Mean nearest-neighbour distance, layer spacing and energy above the bulk for a set of sheets that contain hafnium

This table lists 8 sheets that contain hafnium with their mean nearest-neighbour distance, layer spacing and energy above the bulk. All values were calculated with PET-OMat-S+D3(BJ) in UPET 0.3.1.

| crystal | form | mean nearest-neighbour distance (Å) | layer spacing (Å) | energy above the bulk (J/m²) |
|---|---|---|---|---|
| HfSn3S8 | 2 layers | 2.5655 | 5.8602 | 0.34 |
| ZrHf2S6 | 2 layers | 2.5407 | 5.7412 | 0.43 |
| Zr3HfSe8 | 2 layers | 2.5927 | 7.7866 | 0.37 |
| Zr2HfSe6 | 2 layers | 2.6731 | 6.0650 | 0.46 |
| ZrHf3Se8 | 2 layers | 2.6705 | 6.0823 | 0.45 |
| HfSnSe2S2 | 2 layers | 2.5821 | 5.9842 | 0.36 |
| HfSe2 | 3 layers | 2.6693 | 6.0778 | 0.45 |
| HfSn2SeS5 | 2 layers | 2.5703 | 5.9056 | 0.35 |

At the top end of the energy above the bulk range stands Zr2HfSe6 with 0.46 J/m². The bottom end is HfSn3S8 with 0.34 J/m². Across the table, a higher energy above the bulk is mostly found in crystals whose mean nearest-neighbour distance is larger. For HfSnSe2S2 and ZrHf2S6 the tendency is reversed: mean nearest-neighbour distance 2.5821 Å against 2.5407 Å, energy above the bulk 0.36 J/m² against 0.43 J/m², so HfSnSe2S2 has the larger mean nearest-neighbour distance but the lower energy above the bulk. The 3 crystals that contain tin have a mean energy above the bulk of 0.35 J/m². For the others, the mean is 0.43 J/m².